Table: minimum direct gap and ionisation energy for films that contain oxygen

For this entry we calculated the minimum direct gap and ionisation energy of 8 films that contain oxygen, using r2SCANh as implemented in the unnamed code. The atomic positions and cell shapes used here were obtained earlier with PBEsol.

| crystal | crystal structure | film | minimum direct gap (eV) | ionisation energy (eV) |
|---|---|---|---|---|
| Mg3ZnO4(110) | P4/mmm | 10.6 Å | 4.399 | 5.494 |
| HfCdO3(11-20) | R3c | 11.0 Å | 3.627 | 7.086 |
| InCuO2(11-20) | R-3m | 6.6 Å | 1.284 | 5.090 |
| La3YO6(11-20) | P3m1 | 7.7 Å | 3.951 | 4.681 |
| GaInO3(100) | C2/m | 6.4 Å | 3.453 | 7.652 |
| HfSiO4(010) | Cmmm | 6.5 Å | 3.532 | 8.255 |
| Cs2CuAuO2(010) | C2/m | 5.8 Å | 1.800 | 2.391 |
| VTlO3(010) | Pbcm | 11.0 Å | 3.724 | 7.597 |

Plotting the ionisation energy against the minimum direct gap for this set gives no clear pattern. Of all the entries, Mg3ZnO4(110) has the largest minimum direct gap, at 4.399 eV, and InCuO2(11-20) has the smallest, at 1.284 eV.